**Table of minimum direct gap, effective electron mass, density and mean nearest-neighbour distance for crystals that contain bismuth**

Listed here are 7 crystals that contain bismuth together with their minimum direct gap, effective electron mass, density and mean nearest-neighbour distance, which were obtained from AM05 calculations in VASP.

| crystal | structure | minimum direct gap (eV) | electron mass (mₑ) | density (g/cm³) | mean nearest-neighbour distance (Å) |
|---|---|---|---|---|---|
| SrTiBi2O6 | R32 | 0.76 | 0.9 | 6.6 | 2.0586 |
| LiZr2BiO6 | P4/mmm | 2.41 | 0.5 | 6.0 | 2.2043 |
| BaNaTiBiO6 | F-43m | 0.78 | 0.3 | 6.4 | 2.1515 |
| CaSnBi2O6 | R-3 | 2.81 | 0.6 | 7.4 | 2.1583 |
| ScPb2BiO6 | Fm-3m | 1.94 | 0.4 | 9.0 | 2.2308 |
| AlBiO3 | cubic perovskite | 1.93 | 0.2 | 8.9 | 2.0301 |
| LiBiO3 | R-3c | 0.74 | 0.6 | 7.2 | 1.9631 |

With 2.81 eV, CaSnBi2O6 shows the largest minimum direct gap in the table, while the smallest minimum direct gap, 0.74 eV, belongs to LiBiO3. There is a general tendency for the mean nearest-neighbour distance to be larger where the minimum direct gap is larger. An exception is CaSnBi2O6: its minimum direct gap (2.81 eV) is larger than that of ScPb2BiO6 (1.94 eV), yet its mean nearest-neighbour distance, 2.1583 Å, is smaller than that of ScPb2BiO6 (2.2308 Å).